### Point defects in crystals that contain niobium: substitution energy and density of states near the Fermi level

For 10 point defects in crystals that contain niobium, the substitution energy and density of states near the Fermi level were calculated with PBEsol in GPAW, and the results are collected in the table.

```
crystal,crystal structure,defect,substitution energy (eV),DOS within 0.4 eV of the Fermi level (states/eV per atom)
HfTa2Nb3N6,Amm2,"Pb-doped, cell of 24 atoms",6.0,0.285
NbW2CN2,P-6m2,"Bi-doped, −2.4% biaxial strain in the (0001) plane, cell of 24 atoms",7.8,0.300
TaNb2C3,P-3m1,"Sb-doped, cell of 24 atoms",6.0,0.308
NbAlRu2,Heusler,"Pb-doped, cell of 32 atoms",2.9,0.313
HfNb3C4,R-3m,"Mo-doped, cell of 32 atoms",1.4,0.316
TiNbAlC,P-6m2,"Ge-doped, cell of 32 atoms",-0.5,0.344
TiNbCN,P4/mmm,"Ta-doped, cell of 32 atoms",-0.1,0.380
Ti2NbMoSi4,Pmm2,"Mn-doped, cell of 32 atoms",0.9,0.565
NbCu,NiAs type,"Ta-doped, cell of 32 atoms",0.0,0.842
TaNbCo4,F-43m,"Hf-doped, cell of 24 atoms",-0.4,1.432
```

Among these crystals, the density of states near the Fermi level is highest for Hf-doped TaNbCo4 and lowest for Pb-doped HfTa2Nb3N6, at 1.432 states/eV per atom and 0.285 states/eV per atom respectively. Crystals with a higher density of states near the Fermi level tend to have a lower substitution energy. One counterexample is Ta-doped NbCu, whose density of states near the Fermi level of 0.842 states/eV per atom is higher than that of Ge-doped TiNbAlC (0.344 states/eV per atom), although its substitution energy, 0.0 eV, is higher than the -0.5 eV of Ge-doped TiNbAlC. A mean density of states near the Fermi level of 0.330 states/eV per atom is found for the 5 crystals that contain carbon, against 0.687 states/eV per atom for all other entries.

Defect energies here are for neutral defects, with atoms exchanged with the pure elements.